## Results of a calculation of density of states near the Fermi level, distance to the site's neighbours and change in volume per atom for point defects in crystals that contain chromium

The table below lists the density of states near the Fermi level, distance to the site's neighbours and change in volume per atom of 10 point defects in crystals that contain chromium, all of which were calculated with PBE in VASP 6.6.1.

```
crystal     crystal structure                      defect  DOS within 0.4 eV of the Fermi level (states/eV per atom)  mean distance to neighbours (Å)  change in volume (%)
Zr2HfCrN4                 R3m  Ni-doped, cell of 32 atoms                                                       0.33                           2.3070                   1.4
TiCrO4                   Cmmm  In-doped, cell of 24 atoms                                                       0.34                           2.1417                   2.8
Ta3Cr3W2N4               P4mm                       25% C                                                       0.40                           2.1967                   0.8
Cr2CuS4                spinel  Ag-doped, cell of 28 atoms                                                       0.41                           2.4229                   2.3
Cr5Te8                  P-3m1                       20% V                                                       0.42                           2.8130                  -0.9
CrFeN2                   P3m1                     5.56% S                                                       0.71                           2.2914                   1.6
Cr                        bcc                    3.12% Ti                                                       0.72                           2.5162                   1.1
CrNiTe2                 P-3m1                    16.7% Sb                                                       0.73                           2.7059                  -0.9
Cr3Si                   Pm-3n                    12.5% As                                                       0.73                           2.5484                   0.5
Cr2Al                  I4/mmm  Pb-doped, cell of 27 atoms                                                       0.80                           2.8188                   2.6
```

Within the table, Pb-doped Cr2Al has the highest density of states near the Fermi level, at 0.80 states/eV per atom, while Ni-doped Zr2HfCrN4 has the lowest, at 0.33 states/eV per atom. The density of states near the Fermi level and the distance to the site's neighbours broadly rise together: crystals whose density of states near the Fermi level is higher usually also have a larger distance to the site's neighbours. Not all crystals follow the trend, as Ta3Cr3W2N4 with 25% C and Ni-doped Zr2HfCrN4 show. The density of states near the Fermi level is higher for Ta3Cr3W2N4 with 25% C (0.40 states/eV per atom versus 0.33 states/eV per atom), but the distance to the site's neighbours of Ta3Cr3W2N4 with 25% C, 2.1967 Å, is smaller than that of Ni-doped Zr2HfCrN4, 2.3070 Å. In the results for CrFeN2 with 5.56% S and Ag-doped Cr2CuS4, the expected ordering is broken once more, as the distance to the site's neighbours of CrFeN2 with 5.56% S, 2.2914 Å, is smaller than the 2.4229 Å of Ag-doped Cr2CuS4, even though CrFeN2 with 5.56% S has the higher density of states near the Fermi level, with 0.71 states/eV per atom compared with 0.41 states/eV per atom.